## Calculated ionisation energy, band gap and electron affinity of films with (010) faces that contain arsenic

Using Quantum ESPRESSO 7.5 and PBE, we calculated the ionisation energy, band gap and electron affinity for 10 films with (010) faces that contain arsenic, and the table shows the results.

```
crystal              crystal structure                     film  ionisation energy (eV)  band gap (eV)  electron affinity (eV)
Ca4AsPI2(010)                     C2/m                    4.4 Å                   4.021            1.6                     2.5
Al3Ga3Bi2SbAs3(010)                 Cm                   19.2 Å                   4.268            0.3                     4.0
AlGa2As2N(010)                    Imm2                    3.8 Å                   4.492            0.7                     3.8
Al2GaSbAs2(010)                      –  12 Å, Sb at the surface                   4.568            0.6                     4.0
ZnAs(010)                         Pbca                   11.0 Å                   4.719            0.8                     4.0
GaIn5As6(010)                       Cm                   13.0 Å                   4.818            0.5                     4.3
Ga2In3As5(010)                      Cm                    6.4 Å                   4.934            0.5                     4.5
Ga3SbAsP(010)                       Cm                    6.2 Å                   4.964            0.3                     4.7
AlGaSbAs(010)                       Cm                    6.3 Å                   5.143            0.7                     4.5
Al2GaAs2P(010)                    Imm2                    6.0 Å                   5.346            0.5                     4.9
```

Look down the table and a trend appears: crystals whose ionisation energy is higher usually have an electron affinity that is larger. Compare AlGa2As2N(010) with Al3Ga3Bi2SbAs3(010). AlGa2As2N(010) has a higher ionisation energy, 4.492 eV against 4.268 eV, and still its electron affinity, at 3.8 eV, is smaller than that of Al3Ga3Bi2SbAs3(010), at 4.0 eV. Al2GaAs2P(010) has the highest ionisation energy in the table, at 5.346 eV, and Ca4AsPI2(010) the lowest, at 4.021 eV.